# The band gaps of crystals of space group Pm

Here we summarize HSE06 calculations in the unnamed code of the band gaps for 8 crystals of space group Pm. Structure relaxation had been done separately, with PBE. The column with the mean atomic mass needs no calculation, since it follows from the formula.

```
crystal     band gap (eV)  mean atomic mass (u)
NbCr2RuCN           0.000                    54
Zn2CdHgSe4          1.067                    95
BaCdSeO             1.198                    86
GeSn5N8             1.313                    56
HfGeSn4N8           1.549                    60
TaVO5               1.937                    45
Zr2HfTiO8           3.884                    45
ZrHfTi2O8           4.942                    41
```

In this table, ZrHfTi2O8 has the largest band gap, at 4.942 eV, and NbCr2RuCN the smallest, at 0.000 eV. Crystals with a larger band gap mostly have a lower mean atomic mass, though the trend is not strict.

Compare BaCdSeO and NbCr2RuCN. The band gap is larger for BaCdSeO (1.198 eV against 0.000 eV), but the mean atomic mass of BaCdSeO is higher (86 u against 54 u), contrary to the trend. The mean band gap is 3.458 eV for the 3 crystals that contain hafnium and 1.103 eV for all others.